**Computed electronic permittivity, minimum optical phonon frequency and mean nearest-neighbour distance for crystals of three elements**

The following table gives electronic permittivity, minimum optical phonon frequency and mean nearest-neighbour distance for 10 crystals of three elements. The values were obtained from r2SCAN+D3(BJ)-ATM calculations performed with the unnamed code.

```
crystal           electronic relative permittivity  min. optical phonon at Γ (cm⁻¹)  mean nearest-neighbour distance (Å)
Al3AsP2 (Imm2)                               7.601                              119                                 2.38
CdGeO3 (R-3)                                 4.181                              115                                 1.95
ZnSnO3 (R3c)                                 4.304                              112                                 2.00
Zn3BeS4 (P-43m)                              5.330                               97                                 2.20
Ga3AsP2 (Imm2)                               9.907                               92                                 2.36
GaAl3As4 (Amm2)                              8.903                               69                                 2.45
Cs2SiF6 (Fm-3m)                              1.984                               69                                 2.02
YCuO2 (P6_3/mmc)                             4.651                               37                                 1.92
WMoS4 (P-6m2)                               11.104                               27                                 2.40
HfGeO4 (F-43m)                               2.213                              -32                                 1.76
```

Of all entries, the mean nearest-neighbour distance is largest for GaAl3As4, at 2.45 Å, and smallest for HfGeO4, at 1.76 Å. As a rule, though not without exception, the crystals with a higher electronic permittivity also show a larger mean nearest-neighbour distance. The tendency does not hold for YCuO2 and Cs2SiF6. Although YCuO2 has a higher electronic permittivity (4.651, against 1.984 for Cs2SiF6), its mean nearest-neighbour distance of 1.92 Å is smaller than the 2.02 Å of Cs2SiF6. Negative entries in the phonon frequency table represent imaginary frequencies, and a structure that shows them is not stable in the form given.